# Density and mean nearest-neighbour distance for a set of crystals of space group P4/nmm

We calculated the density and mean nearest-neighbour distance of 14 crystals of space group P4/nmm with PET-OMAD-S in UPET, and the table summarizes the results. No calculation was needed for the mean atomic mass, since it follows from the formula.

```
crystal,mean atomic mass (u),density (g/cm³),mean nearest-neighbour distance (Å)
Al2GaN3,27.6,5.3,2.0215
Zn3SiO5,33.8,5.3,1.7932
SrHCl,41.4,3.7,2.6504
AlCu,45.3,5.6,2.4944
TiNi,53.3,6.8,2.4737
CaZn2Ge2,63.2,5.6,2.6190
LaAl2Pd2,81.1,7.0,2.6760
BaCuTeF,86.9,6.5,2.6422
SrPd2As2,90.1,7.6,2.6783
BaGa2,92.3,5.7,2.9313
NaAuTe,115.9,7.9,2.9864
PbIF,117.7,7.4,2.8066
TaWN,126.3,17.1,2.1831
LuPtBi,193.0,12.7,2.8782
```

The mean nearest-neighbour distance and the mean atomic mass tend to go together in this table: a larger mean nearest-neighbour distance usually comes with a higher mean atomic mass. The trend does not hold for LaAl2Pd2 and TaWN. The mean nearest-neighbour distance is 2.6760 Å for LaAl2Pd2 and 2.1831 Å for TaWN, while the mean atomic mass is 81.1 u and 126.3 u respectively, so the mean atomic mass of LaAl2Pd2 is lower. Looking at the mean nearest-neighbour distance column, the largest value is 2.9864 Å for NaAuTe and the smallest is 1.7932 Å for Zn3SiO5.